## Effective hole mass, mean nearest-neighbour distance and effective electron mass across crystals that contain bismuth

We calculate the effective hole mass, mean nearest-neighbour distance and effective electron mass of 7 crystals that contain bismuth with AM05, running SIESTA 5.4.2, and collect the results in this table.

| crystal | hole mass (mₑ) | mean nearest-neighbour distance (Å) | electron mass (mₑ) |
|---|---|---|---|
| ScAlBi2O6 (P-6m2) | 1.41 | 2.06 | 0.289 |
| NaBiTeSe (P3m1) | 0.33 | 2.91 | 0.349 |
| Ca3BiCl3 (Pm-3m) | 0.32 | 2.98 | 0.434 |
| Tl2BiAsCl8 (Immm) | 0.58 | 2.65 | 0.480 |
| BaBi2Cl8 (C2/m) | 1.23 | 2.89 | 0.630 |
| KTiBiO4 (P4/nmm) | 1.14 | 2.11 | 0.822 |
| Sc2AlBiO6 (R-3) | 2.38 | 2.01 | 1.578 |

Crystals with a larger mean nearest-neighbour distance mostly have a smaller effective hole mass. The tendency does not hold for BaBi2Cl8 and Tl2BiAsCl8. Although BaBi2Cl8 has a larger mean nearest-neighbour distance (2.89 Å, against 2.65 Å for Tl2BiAsCl8), its effective hole mass of 1.23 mₑ is larger than the 0.58 mₑ of Tl2BiAsCl8. NaBiTeSe and BaBi2Cl8 match closely in mean nearest-neighbour distance (2.91 Å against 2.89 Å) and still differ clearly in effective hole mass (0.33 mₑ against 1.23 mₑ). At 2.98 Å, the mean nearest-neighbour distance of Ca3BiCl3 is the largest in the table. Sc2AlBiO6 sits at the other end with 2.01 Å.